# Effective electron mass and band gap of crystals of space group Imm2

Using the unnamed code with r2SCAN+D3(BJ), we calculated the effective electron mass and band gap for 7 crystals of space group Imm2. The table shows what came out.

\begin{tabular}{lrr}
\hline
crystal & electron mass (mₑ) & band gap (eV) \\
\hline
In5AsP4 & 0.1 & 0.87 \\
AlGaInAs3 & 0.1 & 1.06 \\
Ga5AsP3N & 0.1 & 0.90 \\
Al5AsP3N & 0.3 & 1.60 \\
YSc2Ga2N5 & 0.4 & 1.24 \\
LuYIn2O6 & 0.4 & 2.74 \\
AlB3N4 & 0.7 & 2.96 \\
\hline
\end{tabular}

The largest band gap belongs to AlB3N4 (2.96 eV). The smallest band gap belongs to In5AsP4 (0.87 eV). As a rule of thumb for this table, the band gap is larger in crystals whose effective electron mass is larger. YSc2Ga2N5 and Al5AsP3N go against this. Although YSc2Ga2N5 has the larger effective electron mass of the two, 0.4 mₑ against 0.3 mₑ, its band gap is smaller, 1.24 eV against 1.60 eV. Among the crystals that contain arsenic, 4 in all, the mean band gap is 1.11 eV, while the remaining crystals average 2.31 eV. Calculations of this kind do not show whether all of these crystals can actually be made, and some of them exist only on paper.